The ionisation energy, electron affinity and minimum direct gap of films that contain indium

In the table that follows, 15 films that contain indium are listed together with their ionisation energy, electron affinity and minimum direct gap, as calculated with HSE06 in VASP. The geometries had been obtained in advance by relaxation with PBEsol.

```json
[
  {"crystal": "InAgCl2(001)", "crystal structure": "–", "film": "9 Å, Ag at the surface", "ionisation energy (eV)": 6.5, "electron affinity (eV)": 3.528, "minimum direct gap (eV)": 3.0},
  {"crystal": "AlInAs2(11-20)", "crystal structure": "R3m", "film": "6.2 Å", "ionisation energy (eV)": 5.5, "electron affinity (eV)": 4.611, "minimum direct gap (eV)": 1.1},
  {"crystal": "YInP2(110)", "crystal structure": "–", "film": "8 Å, Y at the surface", "ionisation energy (eV)": 4.7, "electron affinity (eV)": 3.592, "minimum direct gap (eV)": 1.3},
  {"crystal": "InI(001)", "crystal structure": "Cmcm", "film": "14.1 Å", "ionisation energy (eV)": 5.4, "electron affinity (eV)": 3.359, "minimum direct gap (eV)": 2.0},
  {"crystal": "InTe(010)", "crystal structure": "C2/m", "film": "4.4 Å", "ionisation energy (eV)": 5.4, "electron affinity (eV)": 4.136, "minimum direct gap (eV)": 1.5},
  {"crystal": "InSb(110)", "crystal structure": "zinc blende", "film": "9.2 Å", "ionisation energy (eV)": 4.9, "electron affinity (eV)": 3.556, "minimum direct gap (eV)": 1.5},
  {"crystal": "In3SbP2(11-20)", "crystal structure": "P3m1", "film": "8.6 Å", "ionisation energy (eV)": 5.3, "electron affinity (eV)": 3.632, "minimum direct gap (eV)": 1.7},
  {"crystal": "Al3In2P5(11-20)", "crystal structure": "R3m", "film": "4.0 Å", "ionisation energy (eV)": 6.2, "electron affinity (eV)": 3.461, "minimum direct gap (eV)": 2.9},
  {"crystal": "In2SbAs(11-20)", "crystal structure": "R3m", "film": "6.7 Å", "ionisation energy (eV)": 5.1, "electron affinity (eV)": 4.327, "minimum direct gap (eV)": 1.1},
  {"crystal": "InP(10-10)", "crystal structure": "wurtzite", "film": "3.6 Å", "ionisation energy (eV)": 5.7, "electron affinity (eV)": 3.153, "minimum direct gap (eV)": 2.5},
  {"crystal": "Al2In2PN3(010)", "crystal structure": "Cm", "film": "3.5 Å", "ionisation energy (eV)": 6.3, "electron affinity (eV)": 3.321, "minimum direct gap (eV)": 3.2},
  {"crystal": "AlInO3(10-10)", "crystal structure": "P6_3/mmc", "film": "5.6 Å", "ionisation energy (eV)": 7.1, "electron affinity (eV)": 4.007, "minimum direct gap (eV)": 3.1},
  {"crystal": "In3SbAsP(100)", "crystal structure": "Imm2", "film": "10.9 Å", "ionisation energy (eV)": 5.0, "electron affinity (eV)": 3.841, "minimum direct gap (eV)": 1.2},
  {"crystal": "ScInTeS(11-20)", "crystal structure": "–", "film": "7 Å, Te at the surface", "ionisation energy (eV)": 5.0, "electron affinity (eV)": 3.573, "minimum direct gap (eV)": 1.5},
  {"crystal": "GaInAsP(11-20)", "crystal structure": "R3m", "film": "4.1 Å", "ionisation energy (eV)": 5.8, "electron affinity (eV)": 3.336, "minimum direct gap (eV)": 2.6}
]
```

Averaged over the 4 crystals that contain antimony, the minimum direct gap amounts to 1.4 eV. For the rest of the table the corresponding mean is 2.2 eV. In general, a higher ionisation energy is accompanied by a larger minimum direct gap, although the relation is not strict. The tendency does not hold for AlInAs2(11-20) and InSb(110). Here AlInAs2(11-20) has the higher ionisation energy (5.5 eV, against 4.9 eV for InSb(110)), but its minimum direct gap, 1.1 eV, is smaller than the 1.5 eV found for InSb(110).